### Table of density, Grüneisen parameter, elastic constant C11 and elastic constant C12 for crystals of the CsCl type

Calculations with PBEsol in VASP supplied the density, Grüneisen parameter, elastic constant C11 and elastic constant C12 shown below for 15 crystals of the CsCl type.

| crystal | density (g/cm³) | Grüneisen parameter at 300 K | C11 (GPa) | C12 (GPa) |
|---|---|---|---|---|
| RbI | 4.267 | 2.2 | 30.1 | 5.62 |
| CsBr | 4.614 | 2.2 | 31.0 | 8.14 |
| BaZn | 5.304 | 1.1 | 44.9 | 14.86 |
| TiFe | 6.972 | 1.5 | 417.7 | 107.77 |
| SrTl | 7.441 | 1.5 | 42.7 | 23.47 |
| ScRu | 7.622 | 1.7 | 260.2 | 106.30 |
| YRh | 8.237 | 1.7 | 165.3 | 100.14 |
| VMo | 8.703 | 1.6 | 411.5 | 160.60 |
| GaCo | 9.329 | 2.1 | 249.9 | 178.33 |
| InNi | 9.662 | 2.7 | 168.9 | 123.50 |
| LuZn | 9.852 | 1.3 | 108.7 | 58.43 |
| AlOs | 13.427 | 2.0 | 378.4 | 194.72 |
| TaMo | 14.086 | 1.7 | 408.4 | 168.26 |
| TaW | 18.325 | 1.7 | 391.3 | 202.42 |
| HfOs | 18.349 | 1.7 | 444.3 | 146.19 |

There is a general tendency for the elastic constant C12 to be higher in crystals with a higher density. Compared with TiFe, LuZn has the higher density (9.852 g/cm³ against 6.972 g/cm³) and yet the lower elastic constant C12 (58.43 GPa against 107.77 GPa).

A further exception is found in HfOs and GaCo. Although the density of HfOs is higher, at 18.349 g/cm³ compared with 9.329 g/cm³, its elastic constant C12 (146.19 GPa) is lower than that of GaCo (178.33 GPa). At one end of the range stands TaW, with an elastic constant C12 of 202.42 GPa. At the other stands RbI, with 5.62 GPa.